Here you will find 10 films with (110) faces that contain nitrogen, each with its mean nearest-neighbour distance and surface energy as calculated in SevenNet 0.13.0 at the SevenNet-l3i5 level.

```
crystal         crystal structure    film  mean nearest-neighbour distance (Å)  surface energy (J/m²)
ZrN(110)                rock salt  11.4 Å                                 2.25                   2.25
AlN(110)              zinc blende   4.7 Å                                 1.83                   2.31
Hf2CN(110)                 P4/mmm   6.8 Å                                 2.25                   1.65
In2PN(110)                 Pmc2_1  10.0 Å                                 2.23                   0.57
LaTaN2F2(110)              Cmc2_1   3.7 Å                                 2.04                   0.19
ZrTi3CrN5(110)               I4mm   6.4 Å                                 2.05                   1.21
YSc2N3(110)                I4/mmm   6.9 Å                                 2.24                   0.90
TaMoN(110)                 P4/nmm  10.8 Å                                 2.14                   2.26
Sc3In2N5(110)              I4/mmm   6.8 Å                                 2.24                   0.88
Ti2N(110)                I4_1/amd   7.3 Å                                 2.00                   2.01
```

Take ZrN(110) and Sc3In2N5(110): their mean nearest-neighbour distance hardly differs (2.25 Å versus 2.24 Å), yet their surface energy is 2.25 J/m² and 0.88 J/m². The surface energy does not follow the mean nearest-neighbour distance in any clear way here.